The table below lists the bulk modulus, Young's modulus and longitudinal speed of sound of 13 crystals of space group Cmcm, all calculated with PBEsol in the unnamed plane-wave code.

| crystal | bulk modulus (GPa) | Young's modulus (GPa) | longitudinal speed of sound (km/s) |
|---|---|---|---|
| CsAg2I3 | 11 | 13.90 | 1.9 |
| RbAg2I3 | 13 | 15.45 | 2.0 |
| KAg2I3 | 14 | 15.64 | 2.1 |
| ThAu | 102 | 70.54 | 3.1 |
| ZrPb2 | 81 | 92.28 | 3.4 |
| ThRh | 128 | 62.42 | 3.6 |
| K2CrO4 | 30 | 34.05 | 4.3 |
| Ba2SrO3 | 78 | 88.61 | 4.5 |
| Hf3AlN | 161 | 256.66 | 5.1 |
| MgSeO4 | 63 | 103.53 | 5.6 |
| ZrTiGe | 132 | 170.96 | 5.8 |
| Zr2HfAlN | 149 | 235.80 | 5.9 |
| WO3 | 166 | 184.61 | 6.1 |

Of all the crystals here, CsAg2I3 has the lowest bulk modulus, 11 GPa, and WO3 the highest, 166 GPa. Young's modulus and bulk modulus tend to move together here. The crystals with a higher Young's modulus mostly show a higher bulk modulus. Compare MgSeO4 and ThRh: MgSeO4 has a Young's modulus of 103.53 GPa and ThRh one of 62.42 GPa, so MgSeO4 has the higher Young's modulus. Its bulk modulus is lower, though: 63 GPa for MgSeO4, 128 GPa for ThRh. Here one element moves down its group (KAg2I3 14 GPa, RbAg2I3 13 GPa, CsAg2I3 11 GPa), and the bulk modulus keeps falling. Mean bulk modulus: 13 GPa for the 3 crystals that contain silver, 109 GPa for all others.